Computed density and volume per atom for crystals of space group R-3m

Listed below are 9 crystals of space group R-3m together with their density and volume per atom. These values were obtained from revPBE+D3(BJ) calculations in VASP 6.6.1. It should be kept in mind that the mean atomic mass follows from the composition and was not calculated.

```
crystal	mean atomic mass (u)	density (g/cm³)	volume per atom (Å³)
PbI2	154	6.2	41.3
Sb2TeSe2	106	6.5	27.1
RbBiO2	82	7.2	18.7
KBiO2	70	6.6	17.5
InAgO2	64	7.1	15.0
AgHF2	37	4.1	14.9
LiBiO2	62	7.9	13.1
MgZnO2	30	5.3	9.6
LiHF2	11	2.2	8.7
```

The largest volume per atom in the table belongs to PbI2 (41.3 Å³). The smallest belongs to LiHF2 (8.7 Å³). The data indicate that volume per atom and mean atomic mass tend to increase together. A larger volume per atom is mostly accompanied by a higher mean atomic mass. One exception is AgHF2, compared with LiBiO2. Although the volume per atom of AgHF2 is larger (14.9 Å³ against 13.1 Å³), its mean atomic mass (37 u) is lower than that of LiBiO2 (62 u).